Table of formation energy and lattice parameter b for crystals of space group Pmc2_1

We calculate the formation energy and lattice parameter b of 8 crystals of space group Pmc2_1. We use rVV10 and run the calculations in the unnamed code. The table below shows the results.

\begin{tabular}{lrr}
\hline
crystal & formation energy (eV/atom) & b (Å) \\
\hline
GeSnS2 & -0.522 & 4.44 \\
Pb2TeSe & -0.460 & 4.55 \\
GeSnSeS & -0.424 & 4.62 \\
GePbSe2 & -0.393 & 4.47 \\
Sn2TeSe & -0.361 & 4.74 \\
GeSnSe2 & -0.360 & 4.58 \\
Ge2TeS & -0.214 & 4.63 \\
GeSnTe2 & -0.172 & 4.75 \\
\hline
\end{tabular}

The formation energy ranges from -0.522 eV/atom for GeSnS2 to -0.172 eV/atom for GeSnTe2. Crystals with a higher formation energy mostly have a larger lattice parameter b as well. An exception is GePbSe2 against Pb2TeSe. Its formation energy is higher (-0.393 eV/atom against -0.460 eV/atom), yet its lattice parameter b is smaller (4.47 Å against 4.55 Å). Replace one element by the next one down its group: GeSnS2 -0.522 eV/atom, GeSnSe2 -0.360 eV/atom, GeSnTe2 -0.172 eV/atom. The formation energy increases at each step.